## Computed Debye temperature and density of states near the Fermi level for a set of crystals of space group Cmmm

For 11 crystals of space group Cmmm, the Debye temperature and density of states near the Fermi level were calculated with r2SCAN in VASP 6.6.1, and the table gathers the results.

```
crystal   elastic Debye temperature (K)  DOS within 0.2 eV of the Fermi level (states/eV per atom)
Al3Ni5                           526.52                                                        0.5
AuPd3                            223.42                                                        1.4
Al3Pd5                           384.30                                                        0.3
NbAl6W                           551.88                                                        0.4
AgPd3                            284.48                                                        1.1
Hg4TeSe3                         156.83                                                        0.5
Al3Pt5                           319.68                                                        0.3
NbW                              301.24                                                        0.7
ScWO4                            536.31                                                        0.3
TaNbAl6                          588.07                                                        0.1
NbSi                             483.52                                                        0.5
```

Hg4TeSe3 has the lowest Debye temperature in the set, 156.83 K, while that of TaNbAl6 is the highest, at 588.07 K. In most rows, Debye temperature and density of states near the Fermi level pull in opposite directions: a higher Debye temperature usually comes with a lower density of states near the Fermi level. One pair that goes against it is Al3Ni5 and Al3Pt5. Although Al3Ni5 has the higher Debye temperature, 526.52 K compared with 319.68 K, its density of states near the Fermi level of 0.5 states/eV per atom is higher than the 0.3 states/eV per atom of Al3Pt5. NbAl6W and Al3Pd5 also go against the trend: NbAl6W has the higher Debye temperature, 551.88 K against 384.30 K, yet its density of states near the Fermi level is higher than that of Al3Pd5, 0.4 states/eV per atom against 0.3 states/eV per atom.